### Computed formation energy, mean nearest-neighbour distance and density of selected crystals of space group Cm

Calculations with r2SCAN in GPAW 26.7.0 supplied the formation energy, mean nearest-neighbour distance and density shown below for 14 crystals of space group Cm. Mean atomic masses are derived from the formulae, not from the calculations.

| crystal | formation energy (eV/atom) | mean atomic mass (u) | mean nearest-neighbour distance (Å) | density (g/cm³) |
|---|---|---|---|---|
| Zr2Hf2SeS7 | -1.7960 | 70.2 | 2.562 | 4.90 |
| ZnCdO2 | -1.3593 | 52.4 | 2.036 | 6.28 |
| Ta2Nb4AsP5 | -1.0229 | 80.3 | 2.541 | 8.24 |
| Zn2TeS | -0.7185 | 72.6 | 2.420 | 5.10 |
| TiCu4GeS6 | -0.6695 | 47.3 | 2.259 | 4.24 |
| Al5Ga3As7P | -0.5745 | 56.2 | 2.437 | 4.13 |
| GaInAs2 | -0.4098 | 83.6 | 2.513 | 5.43 |
| WMoSi3Ge | -0.2743 | 72.8 | 2.599 | 8.73 |
| Ga3In3Sb5As | -0.2519 | 103.1 | 2.643 | 5.59 |
| Ge2Sb2Se5 | -0.1916 | 87.1 | 2.616 | 5.43 |
| W2Si3Ge | -0.1826 | 87.4 | 2.602 | 10.47 |
| Si2GeSn | 0.1153 | 61.9 | 2.435 | 4.26 |
| Si6Ge3Sn2C | 0.2748 | 53.0 | 2.287 | 4.18 |
| SiGe4SnC6 | 0.3330 | 42.4 | 1.959 | 5.71 |

No crystal in the table exceeds the mean nearest-neighbour distance of Ga3In3Sb5As, which is 2.643 Å, and none falls below that of SiGe4SnC6, which is 1.959 Å. On the whole, the mean nearest-neighbour distance is larger where the mean atomic mass is higher. One exception is Zn2TeS: its mean atomic mass of 72.6 u is higher than the 56.2 u of Al5Ga3As7P, but its mean nearest-neighbour distance, 2.420 Å, is smaller than that of Al5Ga3As7P, 2.437 Å.